The table lists the maximum zone-centre phonon frequency without LO shift, transverse speed of sound and elastic constant C33 of 8 crystals that contain nickel, as calculated with MACE-MPA-0 in MACE.

| crystal | max. phonon at Γ, no LO shift (cm⁻¹) | transverse speed of sound (km/s) | C33 (GPa) |
|---|---|---|---|
| CoNi2RuSi8 (R-3m) | 343 | 2.779 | 260 |
| TiAlNiRh (P4mm) | 342 | 2.754 | 248 |
| AlNiRh (P3m1) | 339 | 2.964 | 328 |
| Al4NiRu (R-3m) | 298 | 3.005 | 189 |
| Zn2Ni5Cu (I4/mmm) | 265 | 2.726 | 190 |
| SrVNiAs2 (I-4m2) | 243 | 2.188 | 75 |
| ThNi2 (P6/mmm) | 195 | 1.021 | 132 |
| NiAg9 (P-6m2) | 186 | 1.732 | 147 |

Of all crystals listed, CoNi2RuSi8 has the highest maximum zone-centre phonon frequency without LO shift (343 cm⁻¹), while NiAg9 has the lowest (186 cm⁻¹). As a general tendency, the maximum zone-centre phonon frequency without LO shift is higher where the elastic constant C33 is higher. The tendency does not hold for every pair. For NiAg9, the elastic constant C33 is higher than for SrVNiAs2 (147 GPa and 75 GPa), but the maximum zone-centre phonon frequency without LO shift is lower (186 cm⁻¹ and 243 cm⁻¹). The 3 crystals that contain aluminium have a mean maximum zone-centre phonon frequency without LO shift of 326 cm⁻¹, while the others have a mean of 246 cm⁻¹.